Calculated electron affinity, ionisation energy and band gap of films with (001) faces that contain oxygen

What follows is a table of 6 films with (001) faces that contain oxygen together with their electron affinity, ionisation energy and band gap, each value calculated with PBE in SIESTA. Structural relaxation was carried out earlier with r2SCAN, and the relaxed structures served as input for these calculations.

| crystal | crystal structure | film | electron affinity (eV) | ionisation energy (eV) | band gap (eV) |
|---|---|---|---|---|---|
| NaBrO3(001) | P2_13 | 6.7 Å | 2.0 | 6.5 | 4.5 |
| HfTiO4(001) | C2/m | 19.6 Å | 3.4 | 6.5 | 3.2 |
| ZrO2(001) | P2_1/c | 7.8 Å | 3.1 | 6.9 | 3.8 |
| ZrTiO4(001) | P2_1 | 10.3 Å | 1.5 | 4.1 | 2.7 |
| MoPbO4(001) | I4_1/a | 6.0 Å | 3.8 | 6.9 | 3.1 |
| ZrHfO4(001) | P-42_1m | 6.4 Å | 2.1 | 6.0 | 4.0 |

Across the table, crystals with a larger electron affinity mostly have a higher ionisation energy as well, although the link is not strict. Not every pair fits the tendency. The electron affinity of HfTiO4(001) (3.4 eV) is larger than that of ZrO2(001) (3.1 eV), but the ionisation energy of HfTiO4(001), 6.5 eV, is lower than the 6.9 eV found for ZrO2(001). Averaged over the 3 crystals that contain zirconium, the electron affinity is 2.2 eV. For the rest of the table the mean is 3.1 eV. Looking at the electron affinity column, MoPbO4(001) stands at the top with 3.8 eV, whereas ZrTiO4(001), at 1.5 eV, has the smallest electron affinity of the table.